Table: elastic constant C33 and elastic constant C44 for crystals of space group R3m

Here we collect 18 crystals of space group R3m and their elastic constant C33 and elastic constant C44. Every value was calculated with PET-OMat-S+D3(BJ), using UPET 0.3.1.

| crystal | C33 (GPa) | C44 (GPa) |
|---|---|---|
| CdSnS2 | 23 | 0.2 |
| BiSbSeS2 | 33 | 19.6 |
| Mg2PI | 37 | 4.2 |
| Cd2PI | 37 | 2.0 |
| BiSbSe2S | 37 | 19.9 |
| SnSb2Te2Se2 | 38 | 26.4 |
| LaNbN2Cl2 | 44 | 12.6 |
| NiICl | 84 | 12.0 |
| Cd4HgS5 | 91 | 14.2 |
| Zn5Te3S2 | 106 | 20.2 |
| Al2SbAs | 120 | 28.3 |
| Al2Ga2InP5 | 162 | 37.8 |
| Ti2InNi2P | 222 | 74.2 |
| Ti2AlNi2P | 273 | 87.6 |
| Ti2GaNi2P | 282 | 80.7 |
| Y2Sc3In2N7 | 336 | 95.4 |
| TiSiC2 | 367 | 26.2 |
| TiSi8SnC10 | 477 | 85.8 |

There is a rough trend that the elastic constant C44 is higher where the elastic constant C33 is higher. NiICl and BiSbSe2S go the other way. Although the elastic constant C33 of NiICl (84 GPa) is higher than that of BiSbSe2S (37 GPa), the elastic constant C44 of NiICl (12.0 GPa) is lower than that of BiSbSe2S (19.9 GPa). Replacing one element by the next one down its group does not shift the elastic constant C33 consistently (Ti2AlNi2P 273 GPa, Ti2GaNi2P 282 GPa, Ti2InNi2P 222 GPa).